Each of the 10 point defects in crystals that contain germanium in the table has its gap between filled and empty levels, outward shift of the neighbours, maximum shift of a host atom and defect formation energy listed, as calculated with r2SCAN in the unnamed plane-wave code.

```
crystal     crystal structure                                               defect  gap between filled and empty levels (eV)  mean outward shift of neighbours (Å)  max. shift of a host atom (Å)  defect formation energy (eV)
SiGe                     R-3m                  Si-on-Ge antisite, cell of 64 atoms                                      0.65                                -0.035                            0.0                         0.020
CdAg2GeTe4                I-4                  Cd-on-Ge antisite, cell of 32 atoms                                      0.00                                 0.172                            0.2                         0.087
CsGeI3                    R3m                          I vacancy, cell of 44 atoms                                      0.00                                 0.237                            0.4                         2.455
LiGe2N3                Cmc2_1            N vacancy (3-fold site), cell of 35 atoms                                      0.63                                -0.104                            0.2                         3.340
Ti2Pt2SiGe                R3m    Ge-on-Ti antisite (site 1 of 2), cell of 24 atoms                                      0.46                                -0.018                            0.0                         2.653
GeSn3O8                  P2/m           Sn vacancy (site 1 of 2), cell of 47 atoms                                      0.35                                 0.032                            0.1                        13.169
Hf3Ge3N8                 Imm2  N vacancy (next to 3 Ge and 1 Hf), cell of 27 atoms                                      0.00                                 0.031                            0.2                         1.975
Si3GeSn2N8                 Pm            N vacancy (site 3 of 8), cell of 27 atoms                                      0.00                                 0.017                            0.2                         3.758
SiGe3Sn2N8                R3m                         Ge vacancy, cell of 27 atoms                                      0.00                                 0.168                            0.3                         6.765
Si7Ge4Sn                   Cm    Sn-on-Si antisite (site 1 of 7), cell of 24 atoms                                      0.41                                 0.147                            0.2                         0.526
```

There is a tendency for the gap between filled and empty levels to be smaller in crystals whose outward shift of the neighbours is larger. The tendency does not hold for the Sn-on-Si antisite in Si7Ge4Sn and the N vacancy in Si3GeSn2N8. The outward shift of the neighbours of the Sn-on-Si antisite in Si7Ge4Sn is larger, at 0.147 Å against 0.017 Å, but its gap between filled and empty levels is larger: 0.41 eV against 0.00 eV. Defects are neutral throughout, and each energy is for atoms exchanged with the pure elements.